The table below lists the mean nearest-neighbour distance, formation energy and density of 9 crystals of space group Pnma, all calculated with PET-OMAD-S in UPET 0.3.1.

```
crystal	mean nearest-neighbour distance (Å)	formation energy (eV/atom)	density (g/cm³)
Cs2Te	3.7298	-1.03	4.35
CsI3	3.1244	-1.01	4.61
CaMgSi	2.8341	-0.47	2.30
LaSi	2.8037	-0.78	5.59
BaAl2Si2	2.6633	-0.31	3.60
TiCu	2.5411	-0.07	6.71
GaPd2	2.5403	-0.67	10.92
HfRuSi	2.5325	-0.94	11.01
PtGe	2.4872	-0.51	13.77
```

In most cases, the crystals with a larger mean nearest-neighbour distance show a lower density. Exceptions exist. Take Cs2Te: its mean nearest-neighbour distance, 3.7298 Å, is larger than that of CaMgSi, 2.8341 Å. Yet its density, 4.35 g/cm³, is higher than that of CaMgSi, 2.30 g/cm³.

A further exception is CsI3 compared with BaAl2Si2. Its mean nearest-neighbour distance is larger, 3.1244 Å against 2.6633 Å, but its density of 4.61 g/cm³ is higher than the 3.60 g/cm³ of BaAl2Si2. Of all entries, PtGe has the highest density at 13.77 g/cm³, and CaMgSi has the lowest density at 2.30 g/cm³.